# Calculated density of states near the Fermi level, distance to the site's neighbours and change in volume per atom of point defects in crystals that contain zirconium

The table below gives the density of states near the Fermi level, distance to the site's neighbours and change in volume per atom of 10 point defects in crystals that contain zirconium, all calculated with PBE in CP2K 2026.2.

```
crystal      crystal structure                                               defect  DOS within 0.4 eV of the Fermi level (states/eV per atom)  mean distance to neighbours (Å)  change in volume (%)
Zr                        Cmcm  6.25% Ca, −1.5% biaxial strain in the (10-10) plane                                                      1.097                            3.251                   1.0
Zr3Hf2Pb                 P-6m2                                             16.7% Ti                                                      0.961                            3.141                  −2.1
Zr3Ag                   P4/mmm      16.7% Sc, −1% biaxial strain in the (001) plane                                                      1.355                            3.117                   0.6
Zr10AlGaSn6              P-31m                                                5% Hf                                                      0.643                            3.056                  −0.2
Zr4Co7Ge6                Im-3m                                             12.5% Hf                                                      0.533                            2.804                  −0.2
ZrCuSiAs                P4/nmm                                             12.5% Ga                                                      0.204                            2.747                   0.3
Zr2HfTiN4                 P2/m                                                25% S                                                      0.359                            2.528                  13.4
ZrHfN2                  P4/mmm        25% Pb, +1% biaxial strain in the (001) plane                                                      0.292                            2.431                   2.8
Zr3HfTi2N6                Amm2                                              8.33% O                                                      0.378                            2.331                   0.2
ZrTa2C3                   C2/m                                              12.5% W                                                      0.318                            2.253                  −0.6
```

The table suggests that the distance to the site's neighbours tends to be larger in crystals whose density of states near the Fermi level is higher, at least as a rule. Zr3HfTi2N6 with 8.33% O goes against this: its density of states near the Fermi level is higher than that of ZrCuSiAs with 12.5% Ga (0.378 states/eV per atom against 0.204 states/eV per atom), yet its distance to the site's neighbours is smaller (2.331 Å against 2.747 Å). Averaged over the 3 crystals that contain nitrogen, the distance to the site's neighbours is 2.430 Å. For the others it is 2.910 Å. The distance to the site's neighbours ranges from 2.253 Å for ZrTa2C3 with 12.5% W up to 3.251 Å for Zr with 6.25% Ca.